## The mean nearest-neighbour distance, Young's modulus, density and formation energy of crystals of two elements, as calculated

For 17 crystals of two elements, I calculated the mean nearest-neighbour distance, Young's modulus, density and formation energy with r2SCAN in the unnamed plane-wave code, and the results are in the table below.

\begin{tabular}{lrrrr}
\hline
crystal & mean nearest-neighbour distance (Å) & Young's modulus (GPa) & density (g/cm³) & formation energy (eV/atom) \\
\hline
KCl (rock salt) & 3.1465 & 26.42 & 1.987 & -2.2388 \\
BaAl2 (cubic Laves) & 3.1816 & 78.45 & 4.124 & -0.2438 \\
Si3Sn5 (P-43m) & 2.6485 & 89.58 & 4.832 & 0.1406 \\
NiSi2 (I4/mmm) & 2.2741 & 98.17 & 5.078 & 0.1083 \\
CuO (P4\_2/mmc) & 1.9327 & 69.12 & 6.153 & -0.7115 \\
La2O3 (P-3m1) & 2.4382 & 114.82 & 6.584 & -3.6855 \\
Cr2N (P-31m) & 1.9070 & 391.20 & 6.899 & -0.2522 \\
PdSe2 (Pa-3) & 2.4657 & 43.59 & 7.240 & -0.2864 \\
HgS (wurtzite) & 2.5652 & 40.37 & 7.410 & -0.2271 \\
In2Ru (P4/mmm) & 2.7393 & 155.70 & 8.694 & -0.1672 \\
MoN (WC type) & 2.1789 & 461.40 & 9.063 & -0.4075 \\
ZnAg (CsCl type) & 2.7188 & 78.10 & 9.298 & -0.0298 \\
NiCu (P4/mmm) & 2.4691 & 186.62 & 9.340 & 0.0833 \\
Ru2W (P-3m1) & 2.5987 & 269.28 & 14.608 & 0.2083 \\
Ta3Nb (Fm-3m) & 2.8623 & 156.88 & 14.620 & 0.0093 \\
IrW (Pmma) & 2.7208 & 502.32 & 20.992 & -0.2982 \\
TaIr5 (C2/m) & 2.7285 & 512.81 & 21.522 & -0.3851 \\
\hline
\end{tabular}

- Crystals with a higher Young's modulus mostly have a higher density as well, though not in every case.
- Against this, Si3Sn5 has a higher Young's modulus than HgS (89.58 GPa against 40.37 GPa), while its density is lower: 4.832 g/cm³ against 7.410 g/cm³.
- The highest Young's modulus belongs to TaIr5 (512.81 GPa), while KCl has the lowest (26.42 GPa).